## Results for crystals that contain arsenic: effective electron mass and volume per atom

Scope: 14 crystals that contain arsenic. Quantities: effective electron mass and volume per atom. All were calculated with PBEsol in ABINIT.

\begin{tabular}{lrrr}
\hline
crystal & structure & electron mass (mₑ) & volume per atom (Å³) \\
\hline
Al2GaAs2P & P3m1 & 0.33 & 21.99 \\
Al2AsP & R3m & 0.31 & 21.66 \\
AlGa2As2P & P3m1 & 0.07 & 21.89 \\
AlGa5As2P4 & P3m1 & 0.22 & 21.25 \\
Li3As & P6\_3/mmc & 0.28 & 15.69 \\
Al3Ga2InAs3P3 & Cm & 0.11 & 22.32 \\
Ga5SbAs2P2 & Imm2 & 0.05 & 22.70 \\
Al2InAs3 & P3m1 & 0.06 & 24.55 \\
AlGaInAs3 & Imm2 & 0.04 & 24.49 \\
Al4AsP3 & R3m & 0.32 & 21.08 \\
Ba2Mg4Bi3As & Cm & 0.06 & 31.69 \\
GaAs & zinc blende & 0.02 & 22.68 \\
Ga3As2P & I-4m2 & 0.05 & 21.79 \\
YAsO4 & I4\_1/a & 0.49 & 11.51 \\
\hline
\end{tabular}

YAsO4 has the largest effective electron mass in the table, at 0.49 mₑ. GaAs has the smallest, at 0.02 mₑ. The trend is negative. Crystals whose effective electron mass is larger usually show a smaller volume per atom. The trend fails for Al2GaAs2P and AlGa5As2P4. Of the two, Al2GaAs2P has the larger effective electron mass, at 0.33 mₑ against 0.22 mₑ. Yet its volume per atom of 21.99 Å³ is larger than the 21.25 Å³ of AlGa5As2P4. Mean effective electron mass: 0.11 mₑ for the 8 crystals that contain gallium, 0.25 mₑ for the rest.